Effective electron mass, mean nearest-neighbour distance and band gap across crystals that contain chlorine

We calculate the effective electron mass, mean nearest-neighbour distance and band gap of 15 crystals that contain chlorine with PBE, running SIESTA, and collect the results in this table. The formula alone fixes the mean atomic mass, so this column is not a calculated result.

| crystal | structure | mean atomic mass (u) | electron mass (mₑ) | mean nearest-neighbour distance (Å) | band gap (eV) |
|---|---|---|---|---|---|
| TlClO4 | F-43m | 50.64 | 0.754 | 1.79 | 4.5 |
| K2AuSbCl6 | Fm-3m | 60.96 | 0.281 | 2.91 | 0.3 |
| Na3AuCl4 | I4/mmm | 50.97 | 0.426 | 2.84 | 0.5 |
| Cs4ICl3 | Im-3m | 95.61 | 0.354 | 3.69 | 4.7 |
| Ba4I3ClF4 | I4mm | 86.79 | 0.547 | 2.94 | 4.6 |
| Cs2Pb2Br3Cl3 | P-4m2 | 102.63 | 0.251 | 3.15 | 2.0 |
| Cs2Sn2Br3Cl3 | P-4m2 | 84.93 | 0.164 | 3.10 | 0.8 |
| CaCl2 | Pnnm | 36.99 | 1.017 | 2.75 | 5.4 |
| Cs2SnPbI5Cl | Pmmm | 126.17 | 0.149 | 3.34 | 1.0 |
| Cs2Ba2Br3Cl3 | P-4m2 | 88.65 | 0.391 | 3.23 | 4.1 |
| Cs2BrCl | C2/m | 95.29 | 0.390 | 3.56 | 4.5 |
| Na2HCl | P4/mbm | 20.61 | 0.449 | 2.51 | 2.8 |
| KTlCl2 | P-3m1 | 78.59 | 0.456 | 3.18 | 3.7 |
| Cs2Sr2Br3Cl3 | P-4m2 | 78.71 | 0.377 | 3.14 | 4.5 |
| AgCl | rock salt | 71.66 | 0.275 | 2.81 | 1.1 |

The mean nearest-neighbour distance and the mean atomic mass tend to rise together: a larger mean nearest-neighbour distance usually comes with a higher mean atomic mass. KTlCl2 breaks the pattern relative to Ba4I3ClF4. Its mean nearest-neighbour distance is larger (3.18 Å against 2.94 Å), while its mean atomic mass is lower (78.59 u against 86.79 u). The mean nearest-neighbour distance ranges from 1.79 Å for TlClO4 to 3.69 Å for Cs4ICl3.